**Crystals that contain sulfur: calculated minimum direct gap and effective electron mass**

The minimum direct gap and effective electron mass of 10 crystals that contain sulfur have been calculated with LAK, using VASP. The results are collected in the following table. Before the values were calculated, the structures were relaxed with r2SCAN+D3(BJ).

```
crystal    structure  minimum direct gap (eV)  electron mass (mₑ)
Hf2TiS6         C2/m                     0.99               0.809
Al4TeSeS2       P3m1                     2.01               0.701
Mo2TeSe2S     P2_1/m                     1.41               0.674
ZrHfSnS6        P3m1                     2.10               0.664
WMoSeS3         P3m1                     1.73               0.582
WS2         P6_3/mmc                     1.96               0.544
Sn3Se4S2        P3m1                     1.55               0.400
SnSeS         P6_3mc                     1.65               0.367
GeSeS           P3m1                     1.31               0.343
GaInS3        Cmc2_1                     2.86               0.288
```

The largest minimum direct gap in the table is found for GaInS3 (2.86 eV), the smallest for Hf2TiS6 (0.99 eV). No clear relation between the minimum direct gap and the effective electron mass is seen in this table.